Below are the work function and mean nearest-neighbour distance of 15 films with (010) faces. All values come from WC calculations run in SIESTA.

```
crystal,crystal structure,film,work function (eV),mean nearest-neighbour distance (Å)
HfWO4(010),Pmmm,3.4 Å,4.52,2.00
PdS2(010),Pbca,8.4 Å,4.94,2.16
CoNiSi2(010),Pmn2_1,10.3 Å,4.83,2.27
NiCu2(010),Immm,8.8 Å,4.63,2.46
TiPdSi2(010),P2_1/m,3.5 Å,4.49,2.47
ZrMoP2(010),Imm2,6.8 Å,4.31,2.50
W3Mo2Si10(010),Fmmm,7.8 Å,4.45,2.55
Cu2SnTe3(010),Imm2,19.3 Å,4.46,2.59
Cd4PbS5(010),C2/m,5.8 Å,4.55,2.65
GaInPd(010),–,"7 Å, Ga at the surface",4.38,2.70
InAuPd(010),–,"7 Å, Au at the surface",4.67,2.75
In2Pd(010),–,"7 Å, In at the surface",4.24,2.83
InPdSn(010),–,"7 Å, Sn at the surface",4.14,2.83
CaSb2(010),P2_1/m,10.7 Å,3.79,3.06
CsK4(010),C2/m,7.4 Å,0.91,4.31
```

As a rule of thumb for this table, the larger the work function, the smaller the mean nearest-neighbour distance, although the trend is not strict. For InAuPd(010) against ZrMoP2(010) it works the other way: the larger work function belongs to InAuPd(010) (4.67 eV against 4.31 eV), but the mean nearest-neighbour distance of InAuPd(010) is larger (2.75 Å against 2.50 Å). For the mean nearest-neighbour distance, the range runs from 2.00 Å for HfWO4(010) up to 4.31 Å for CsK4(010).